For 12 films with (11-20) faces, the table gives the minimum direct gap, electron affinity and ionisation energy. These are calculated values, obtained with BLYP in SIESTA 5.4.2. Structures were relaxed with PBE first, and the properties were then calculated on those fixed structures with a different method.

```json
[
  {"crystal": "YAlO3(11-20)", "crystal structure": "R-3c", "film": "10.6 Å", "minimum direct gap (eV)": 4.1, "electron affinity (eV)": 2.0, "ionisation energy (eV)": 6.16},
  {"crystal": "Na3I2Cl(11-20)", "crystal structure": "P-3m1", "film": "8.8 Å", "minimum direct gap (eV)": 3.5, "electron affinity (eV)": 1.8, "ionisation energy (eV)": 5.38},
  {"crystal": "MgZn4Se4S(11-20)", "crystal structure": "R3m", "film": "4.0 Å", "minimum direct gap (eV)": 2.8, "electron affinity (eV)": 2.8, "ionisation energy (eV)": 5.55},
  {"crystal": "MgAlGaO4(11-20)", "crystal structure": "R3m", "film": "4.8 Å", "minimum direct gap (eV)": 2.7, "electron affinity (eV)": 3.4, "ionisation energy (eV)": 6.16},
  {"crystal": "Si3Ge(11-20)", "crystal structure": "R3m", "film": "5.9 Å, H-capped", "minimum direct gap (eV)": 1.7, "electron affinity (eV)": 2.9, "ionisation energy (eV)": 4.60},
  {"crystal": "CdPbSeS(11-20)", "crystal structure": "R3m", "film": "6.3 Å", "minimum direct gap (eV)": 1.6, "electron affinity (eV)": 3.4, "ionisation energy (eV)": 5.05},
  {"crystal": "Cd2HgSeS2(11-20)", "crystal structure": "P3m1", "film": "6.4 Å", "minimum direct gap (eV)": 1.5, "electron affinity (eV)": 3.8, "ionisation energy (eV)": 5.31},
  {"crystal": "CaZrPN(11-20)", "crystal structure": "R3m", "film": "5.3 Å", "minimum direct gap (eV)": 1.2, "electron affinity (eV)": 2.2, "ionisation energy (eV)": 3.31},
  {"crystal": "Pb4TeSeS2(11-20)", "crystal structure": "R3m", "film": "6.6 Å", "minimum direct gap (eV)": 0.9, "electron affinity (eV)": 3.5, "ionisation energy (eV)": 4.26},
  {"crystal": "Ga2InSb2As(11-20)", "crystal structure": "P3m1", "film": "8.8 Å", "minimum direct gap (eV)": 0.7, "electron affinity (eV)": 3.6, "ionisation energy (eV)": 4.33},
  {"crystal": "Y2Ni2BiSb(11-20)", "crystal structure": "R3m", "film": "4.5 Å", "minimum direct gap (eV)": 0.5, "electron affinity (eV)": 2.4, "ionisation energy (eV)": 2.91},
  {"crystal": "ZnGeN2(11-20)", "crystal structure": "R3m", "film": "9.7 Å", "minimum direct gap (eV)": 0.3, "electron affinity (eV)": 4.7, "ionisation energy (eV)": 5.07}
]
```

As a rough rule in this set, the higher the ionisation energy, the larger the minimum direct gap, with some pairs breaking the pattern. ZnGeN2(11-20) runs against this trend. Its ionisation energy is higher than that of CaZrPN(11-20) (5.07 eV against 3.31 eV), yet its minimum direct gap is smaller (0.3 eV against 1.2 eV). There is also an exception in MgAlGaO4(11-20) relative to Na3I2Cl(11-20). Its ionisation energy of 6.16 eV is higher than the 5.38 eV of Na3I2Cl(11-20), but its minimum direct gap of 2.7 eV is smaller than Na3I2Cl(11-20)'s 3.5 eV. The largest minimum direct gap in the table belongs to YAlO3(11-20), at 4.1 eV. At the other end, ZnGeN2(11-20) has the smallest minimum direct gap, at 0.3 eV.